Crystals of space group Pnma that contain bromine compared by lattice parameter b, band gap and lattice parameter a

The following table collects calculated lattice parameter b, band gap and lattice parameter a for 6 crystals of space group Pnma that contain bromine. We obtain them with PBE+D3(BJ) in VASP. We take the mean atomic mass from the chemical formula. No calculation is needed for it.

| crystal | b (Å) | mean atomic mass (u) | band gap (eV) | a (Å) |
|---|---|---|---|---|
| BiSeBr | 4.108 | 122.6 | 1.5 | 8.216 |
| SbSeBr | 3.997 | 93.5 | 1.2 | 8.271 |
| InSeBr | 3.841 | 91.2 | 1.1 | 9.911 |
| BiSBr | 4.054 | 107.0 | 1.9 | 8.153 |
| SbBrO | 3.855 | 72.6 | 2.2 | 7.039 |
| SbSBr | 3.930 | 77.9 | 1.6 | 8.181 |

Of all entries, InSeBr has the largest lattice parameter a, at 9.911 Å, and SbBrO the smallest lattice parameter a, at 7.039 Å. The crystal that comes first by band gap comes last by lattice parameter a, and so on through the whole table. If we average over the 3 crystals that contain selenium, we obtain a lattice parameter a of 8.799 Å. The remaining crystals give 7.791 Å.